### Band gap, ionisation energy and electron affinity across films that contain nitrogen

For each of 13 films that contain nitrogen, the table shows the band gap, ionisation energy and electron affinity. These are calculated values (PBEsol, Quantum ESPRESSO 7.5).

| crystal | crystal structure | film | band gap (eV) | ionisation energy (eV) | electron affinity (eV) |
|---|---|---|---|---|---|
| Ga3As2N(100) | Imm2 | 5.6 Å | 0.611 | 5.18 | 4.57 |
| ZnSiN2(11-20) | P3m1 | 4.6 Å | 1.169 | 5.62 | 4.45 |
| AlGa2As2N(100) | Imm2 | 3.7 Å | 0.378 | 4.82 | 4.45 |
| GaN(110) | zinc blende | 4.8 Å | 1.293 | 5.63 | 4.34 |
| Al3InN4(010) | Cm | 4.8 Å | 1.170 | 5.31 | 4.14 |
| AlGa2N3(010) | Imm2 | 4.7 Å | 1.325 | 5.42 | 4.10 |
| AlGaPN(010) | Cm | 8.7 Å | 0.814 | 4.83 | 4.02 |
| ScAl3In2N6(10-10) | P31m | 9.8 Å | 1.643 | 5.48 | 3.84 |
| Si2Ge2PN3O2(100) | – | 10 Å, P at the surface | 1.916 | 5.72 | 3.81 |
| AlN(110) | rock salt | 11.5 Å | 1.176 | 4.59 | 3.41 |
| ScAl2InN4(110) | Imma | 4.3 Å | 1.186 | 4.32 | 3.14 |
| CaScTlN2(11-20) | R3m | 6.8 Å | 1.373 | 3.75 | 2.38 |
| YAl2N3(110) | Cmc2_1 | 10.0 Å | 2.059 | 3.79 | 1.74 |

Ga3As2N(100) has the largest electron affinity in the table, at 4.57 eV. YAl2N3(110) has the smallest electron affinity, at 1.74 eV. Ordering the crystals by rising band gap puts them roughly in order of falling electron affinity. The tendency does not hold for GaN(110) and AlGaPN(010). With 1.293 eV, GaN(110) has a larger band gap than AlGaPN(010) (0.814 eV), while its electron affinity, 4.34 eV, is larger than that of AlGaPN(010) (4.02 eV). Likewise, AlGa2N3(010) has a larger band gap than AlN(110), at 1.325 eV against 1.176 eV, and still a larger electron affinity, at 4.10 eV against 3.41 eV. ZnSiN2(11-20) and ScAl2InN4(110) are almost level in band gap, at 1.169 eV and 1.186 eV. In electron affinity they are well apart, at 4.45 eV and 3.14 eV.